# Surface energy and density of states near the Fermi level of films with (11-20) faces: calculated values

Below are the surface energy and density of states near the Fermi level of 14 films with (11-20) faces, all calculated with PBE using Quantum ESPRESSO 7.5.

```
crystal          crystal structure   film  surface energy (J/m²)  DOS within 0.2 eV of the Fermi level (states/eV per atom)
WC(11-20)                  WC type  5.8 Å                  3.752                                                      0.593
ZrTaCN(11-20)                  R3m  6.4 Å                  2.805                                                      0.435
TaNbN2(11-20)                P-6m2  6.0 Å                  2.472                                                      0.590
Hf3N2(11-20)                   R3m  6.4 Å                  2.213                                                      0.772
Ti4PdSi(11-20)               P-6m2  4.5 Å                  1.804                                                      1.891
Ni3N(11-20)                 P6_322  9.2 Å                  1.751                                                      0.750
TaWN2(11-20)                  P3m1  9.2 Å                  1.078                                                      0.440
AlCuAg(11-20)                  R3m  7.2 Å                  0.922                                                      0.391
LuSi2(11-20)                P6/mmm  4.1 Å                  0.906                                                      0.766
InCuAuSb(11-20)               P3m1  6.5 Å                  0.659                                                      0.550
BaPtSb(11-20)                P-6m2  4.6 Å                  0.536                                                      0.918
MnCrTe2(11-20)                 R3m  8.9 Å                  0.273                                                      0.636
Bi(11-20)                     R-3m  4.6 Å                  0.232                                                      0.343
NiHI(11-20)               P6_3/mmc  8.8 Å                  0.228                                                      0.646
```

The highest density of states near the Fermi level in the table belongs to Ti4PdSi(11-20) (1.891 states/eV per atom), the lowest to Bi(11-20) (0.343 states/eV per atom). I see no clear connection between the density of states near the Fermi level and the surface energy of these crystals. The density of states near the Fermi level hardly differs between ZrTaCN(11-20) (0.435 states/eV per atom) and TaWN2(11-20) (0.440 states/eV per atom), while the surface energy does: 2.805 J/m² against 1.078 J/m².